### Films that contain oxygen: ionisation energy, minimum direct gap and electron affinity

Listed below are the ionisation energy, minimum direct gap and electron affinity of 9 films that contain oxygen. The numbers come from calculations with PW91 as the method and SIESTA as the code. Lattice and atomic positions were taken from an earlier relaxation carried out with PBEsol.

```
crystal         crystal structure    film  ionisation energy (eV)  minimum direct gap (eV)  electron affinity (eV)
In2O3(100)                   C2/m   5.8 Å                    6.36                    0.836                   5.519
Li2NbSbO6(010)               Amm2  13.3 Å                    7.58                    1.564                   6.047
Ga2O3(100)                   C2/m  17.9 Å                    7.05                    2.192                   4.871
HfSO(001)                   P2_13  11.3 Å                    5.07                    2.207                   2.968
V2Zn2O7(110)                 C2/m  15.1 Å                    7.17                    2.340                   4.958
Ba2LaTaO6(010)               C2/m   9.1 Å                    4.84                    2.346                   2.500
LaTaSi2O8(100)              I-4m2   6.9 Å                    7.19                    3.217                   4.035
YAlO3(100)                   Pnma  10.7 Å                    6.28                    3.630                   2.647
ZrTiO4(110)                  C2/m   3.6 Å                    7.36                    3.761                   3.697
```

No crystal here exceeds ZrTiO4(110) in minimum direct gap, which reaches 3.761 eV, and none falls below In2O3(100), which comes to 0.836 eV. Crystals with a larger electron affinity tend to have a smaller minimum direct gap. The tendency does not hold for ZrTiO4(110) compared with Ba2LaTaO6(010). With 3.697 eV its electron affinity is larger than the 2.500 eV of Ba2LaTaO6(010), while its minimum direct gap of 3.761 eV is larger than 2.346 eV.